I calculated the distance to the site's neighbours and density of states near the Fermi level of 18 point defects in crystals that contain nitrogen with PBEsol, using Quantum ESPRESSO 7.5, and the values are collected in the table below.

```
crystal    crystal structure                      defect  mean distance to neighbours (Å)  DOS within 0.4 eV of the Fermi level (states/eV per atom)
Al4PN3                  P3m1                     16.7% C                             1.94                                                       0.10
HfTiN2                  C2/m                       25% W                             2.19                                                       0.37
Zr2AlN              P6_3/mmc                      25% Hf                             2.21                                                       0.36
ZrTiNO                   R3m                      25% Nb                             2.22                                                       0.41
ZrNb2CN2                Immm  Hf-doped, cell of 30 atoms                             2.22                                                       0.40
TaNbCN                    Pm                     12.5% O                             2.26                                                       0.43
HfNb2CN2               P-3m1                    12.5% Zr                             2.26                                                       0.33
ZrHfN2                  Pmma   C-doped, cell of 32 atoms                             2.26                                                       0.25
TaNb3N4                P-6m2                       25% O                             2.27                                                       0.38
ZrNbCN                   R3m                       25% B                             2.27                                                       0.33
MoN                   P6_3mc                     4.17% S                             2.30                                                       0.41
Zr2TiN3                 Immm                     6.67% O                             2.31                                                       0.39
TiN                rock salt  Se-doped, cell of 32 atoms                             2.36                                                       0.41
Hf2Nb2CN3                 Pm  Bi-doped, cell of 32 atoms                             2.38                                                       0.27
HfTiNO                   R3m                     14.3% F                             2.39                                                       0.44
ZrHfTiN3                P3m1                     8.33% P                             2.41                                                       0.35
ZrN                rock salt   P-doped, cell of 32 atoms                             2.43                                                       0.32
HfTi5N6                 P2/m                      20% Pb                             2.44                                                       0.34
```

There is no pattern I can make out linking distance to the site's neighbours to density of states near the Fermi level for these crystals. I get the largest distance to the site's neighbours for HfTi5N6 with 20% Pb (2.44 Å) and the smallest distance to the site's neighbours for Al4PN3 with 16.7% C (1.94 Å). Take Bi-doped Hf2Nb2CN3 and HfTiNO with 14.3% F: the distance to the site's neighbours hardly differs (2.38 Å against 2.39 Å), while the density of states near the Fermi level goes from 0.27 states/eV per atom to 0.44 states/eV per atom.